**Calculated distance to the site's neighbours and change in volume per atom of point defects in crystals that contain zirconium**

The following table holds calculated values of the distance to the site's neighbours and change in volume per atom for 16 point defects in crystals that contain zirconium. The calculations were done with PBEsol in VASP.

| crystal | crystal structure | defect | mean distance to neighbours (Å) | change in volume (%) |
|---|---|---|---|---|
| ZrHfO4 | I4_1/a | Ti-doped, cell of 24 atoms | 1.881 | 0.016 |
| ZrTiO4 | Cm | 25% V | 1.906 | −0.473 |
| Li2ZrMoO6 | R3 | W-doped, cell of 40 atoms | 1.938 | 0.151 |
| Zr3HfO8 | I-42m | Ta-doped, cell of 48 atoms | 1.992 | −0.377 |
| Zr2HfTiO8 | I-4 | In-doped, cell of 48 atoms | 2.054 | 1.008 |
| ZrNbO4 | P-4m2 | In-doped, cell of 24 atoms | 2.102 | 1.267 |
| ZrTa3C4 | C2/m | 8.33% W | 2.232 | −0.455 |
| ZrO2 | rutile | 12.5% F, +1% biaxial strain in the (001) plane | 2.259 | 0.872 |
| Zr3C2 | R-3c | 8.33% Hf | 2.288 | −0.381 |
| Zr4HfN5 | R-3m | 5% B | 2.289 | 0.952 |
| Zr2AlC | P6_3/mmc | B-doped, cell of 32 atoms | 2.326 | 0.833 |
| ZrCdP2 | P3m1 | Ti-doped, cell of 36 atoms | 2.545 | −1.033 |
| ZrSe2 | P2_1/c | 25% Ta | 2.646 | −4.658 |
| K2ZrO3 | Pnma | Rb-doped, cell of 24 atoms | 2.905 | 1.292 |
| ZrGa2 | Cmmm | 8.33% Hf | 2.915 | −0.218 |
| Zr3Ag | P4/mmm | Pd-doped, −1% biaxial strain in the (001) plane, cell of 32 atoms | 3.045 | −0.230 |

No clear relation between the change in volume per atom and the distance to the site's neighbours can be seen in this table. Although their changes in volume per atom are nearly the same, 1.267 % for In-doped ZrNbO4 and 1.292 % for Rb-doped K2ZrO3, the two differ clearly in distance to the site's neighbours: 2.102 Å for In-doped ZrNbO4, 2.905 Å for Rb-doped K2ZrO3.